### Crystals that contain nickel and their mean nearest-neighbour distance and density

This section reports the mean nearest-neighbour distance and density of 13 crystals that contain nickel. The values were computed at the CHGNet 0.3.0 level using the chgnet package. Mean atomic masses are taken from the formula of each crystal.

| crystal | mean nearest-neighbour distance (Å) | mean atomic mass (u) | density (g/cm³) |
|---|---|---|---|
| CoNiPt (Imm2) | 2.5596 | 104.2 | 13.7 |
| Co3Ni3PtW (P-4m2) | 2.5313 | 91.5 | 12.7 |
| LaNi3 (R-3m) | 2.5888 | 78.7 | 8.5 |
| MnFeCo3Ni3 (P4mm) | 2.4707 | 58.0 | 8.8 |
| FeNi (CsCl type) | 2.4646 | 57.3 | 8.3 |
| TiNi (P2_1/m) | 2.5095 | 53.3 | 6.5 |
| Al4Ni15Ge (P4/mmm) | 2.5128 | 53.0 | 7.8 |
| HfTiNi2O6 (R3) | 1.9801 | 44.0 | 6.7 |
| Al2CoNi (P4/mmm) | 2.4744 | 42.9 | 6.0 |
| CoNi2Si6 (I4/mmm) | 2.3119 | 38.3 | 4.9 |
| NiB (Cmcm) | 1.9471 | 34.8 | 7.2 |
| Ca6Ti2CoNiO12 (R32) | 2.0889 | 29.4 | 4.0 |
| K2NiF6 (Fm-3m) | 2.0492 | 27.9 | 3.0 |

The mean nearest-neighbour distance ranges from 1.9471 Å for NiB to 2.5888 Å for LaNi3. The mean atomic mass and the mean nearest-neighbour distance tend to increase together. The tendency does not hold for MnFeCo3Ni3 and Al4Ni15Ge. Of the two, MnFeCo3Ni3 has the higher mean atomic mass, at 58.0 u compared with 53.0 u. Its mean nearest-neighbour distance, however, is smaller: 2.4707 Å compared with 2.5128 Å. The tendency is broken once more by FeNi in comparison with Al2CoNi. Of the two, FeNi shows the higher mean atomic mass, 57.3 u as opposed to 42.9 u. Its mean nearest-neighbour distance of 2.4646 Å is smaller than that of Al2CoNi, which is 2.4744 Å.